Survey of crystals of space group Immm that contain carbon: lattice parameter b, density and mean nearest-neighbour distance

This table gives calculated lattice parameter b, density and mean nearest-neighbour distance for 9 crystals of space group Immm that contain carbon. The method is r2SCAN, and the program is GPAW 26.7.0. Unlike the other columns, the mean atomic mass comes from the chemical formula, not from the calculations.

| crystal | b (Å) | mean atomic mass (u) | density (g/cm³) | mean nearest-neighbour distance (Å) |
|---|---|---|---|---|
| LiC | 4.84 | 9 | 1.33 | 1.73 |
| Sc3NiC4 | 4.36 | 30 | 4.51 | 1.87 |
| Sc3RuC4 | 4.49 | 35 | 5.11 | 1.88 |
| NbMo3SiC3 | 4.63 | 56 | 7.74 | 2.20 |
| Hf4TiC5 | 4.60 | 82 | 11.26 | 2.28 |
| ZrTa2C3 | 4.54 | 82 | 11.60 | 2.25 |
| Ta2VC3 | 4.38 | 75 | 11.81 | 2.17 |
| Hf2TaC3 | 4.57 | 96 | 13.24 | 2.27 |
| HfTa4C5 | 4.50 | 96 | 14.06 | 2.23 |

The mean nearest-neighbour distance ranges from 1.73 Å for LiC to 2.28 Å for Hf4TiC5. Crystals with a larger mean nearest-neighbour distance mostly have a higher mean atomic mass as well. The tendency does not hold for Hf4TiC5 and HfTa4C5. The mean nearest-neighbour distance of Hf4TiC5 is larger (2.28 Å against 2.23 Å), but its mean atomic mass is lower (82 u against 96 u).